Formation energy, bulk modulus and elastic constant C11 of crystals of space group Fd-3m

For 6 crystals of space group Fd-3m, the formation energy, bulk modulus and elastic constant C11 given below were calculated with r2SCAN, using VASP.

| crystal | formation energy (eV/atom) | bulk modulus (GPa) | C11 (GPa) |
|---|---|---|---|
| TiO2 | −3.223 | 117 | 189 |
| SnO2 | −1.632 | 96 | 149 |
| TiS2 | −1.500 | 54 | 87 |
| SnTe2 | −0.125 | 24 | 38 |
| SnS2 | −0.497 | 46 | 72 |
| HfS2 | −1.824 | 49 | 81 |

SnTe2 has the highest formation energy in the table, −0.125 eV/atom. The lowest value, −3.223 eV/atom, belongs to TiO2. The table shows a tendency for the formation energy and the elastic constant C11 to vary in opposite directions. Although SnO2 has a higher formation energy than HfS2 (−1.632 eV/atom and −1.824 eV/atom), its elastic constant C11 of 149 GPa is higher than the 81 GPa of HfS2. For the 3 crystals that contain tin, the formation energy averages −0.751 eV/atom. The remaining crystals average −2.182 eV/atom.